Calculated values (PBE, VASP 6.6.1) of the volume per atom and density for 13 crystals that contain selenium follow. The mean atomic mass column follows directly from each formula.

```
crystal           mean atomic mass (u)  volume per atom (Å³)  density (g/cm³)
Pb3Se (P6/mmm)                     175                  43.5              6.7
Pb2Se (rutile)                     164                  36.3              7.5
Pb3TeSe2 (P-3m1)                   151                  31.6              7.9
GeSb4Se (P4/mmm)                   106                  29.2              6.1
Cd4Se (P4/nmm)                     106                  26.8              6.5
Zr2TeSe (P-6m2)                     97                  22.0              7.3
SnSe2 (P-1)                         92                  33.9              4.5
Cd3Se2S (P3m1)                      88                  28.6              5.1
GeSe5 (P-6m2)                       78                  23.3              5.6
TiSe (P6/mmm)                       63                  31.2              3.4
Si5Se (F-43m)                       37                  16.4              3.7
ZnBe3Se (P31m)                      34                  16.3              3.5
Be2SeO2 (P4/mmm)                    26                  12.9              3.3
```

The largest volume per atom in the table belongs to Pb3Se (43.5 Å³), the smallest to Be2SeO2 (12.9 Å³). Where the volume per atom is larger, the mean atomic mass is mostly higher too. An exception: TiSe, with volume per atom 31.2 Å³, has a mean atomic mass of 63 u, while Zr2TeSe, with volume per atom 22.0 Å³, has 97 u. So TiSe has the larger volume per atom, but its mean atomic mass is lower. Nearly equal volume per atom does not mean nearly equal mean atomic mass. For Pb3TeSe2 and TiSe the volume per atom is 31.6 Å³ and 31.2 Å³, the mean atomic mass 151 u and 63 u. Mean volume per atom: 37.1 Å³ for the 3 crystals that contain lead, 24.1 Å³ for the rest.